Gap between filled and empty levels, outward shift of the neighbours and maximum shift of a host atom across silicon vacancies in crystals that contain carbon

The table below lists the gap between filled and empty levels, outward shift of the neighbours and maximum shift of a host atom of 10 silicon vacancies in crystals that contain carbon, calculated with GFN1-xTB in tblite.

```
crystal	crystal structure	defect	gap between filled and empty levels (eV)	mean outward shift of neighbours (Å)	max. shift of a host atom (Å)
Si4SnC5	P3m1	Si vacancy (site 2 of 4), cell of 39 atoms	0.000	0.2	0.23
Si4PbC5	R3m	Si vacancy (site 2 of 4), cell of 29 atoms	0.000	-0.8	2.28
Si3SnC4	Cm	Si vacancy (site 3 of 3), cell of 31 atoms	0.023	0.5	0.82
Si5SnC6	Cm	Si vacancy (site 1 of 5), cell of 35 atoms	0.034	-0.1	0.65
Si7SnC8	Cm	Si vacancy (site 5 of 7), cell of 31 atoms	0.089	0.3	0.36
TiSi5C6	P3m1	Si vacancy (site 2 of 5), cell of 47 atoms	0.090	0.3	0.35
Si4GeC5	R3m	Si vacancy (site 3 of 4), cell of 39 atoms	0.097	0.3	0.33
SiC	P6_3mc	Si vacancy (site 2 of 2), −1.5% biaxial strain in the (0001) plane, cell of 31 atoms	0.098	0.2	0.27
TiSi4C5	P3m1	Si vacancy (site 1 of 4), cell of 39 atoms	0.141	0.3	1.15
Si5PbC6	Cm	Si vacancy (site 4 of 5), cell of 23 atoms	0.377	0.2	1.03
```

The 4 crystals that contain tin have a mean gap between filled and empty levels of 0.036 eV, while the remaining ones average 0.134 eV. In this table, the gap between filled and empty levels and the outward shift of the neighbours show no clear relation to each other.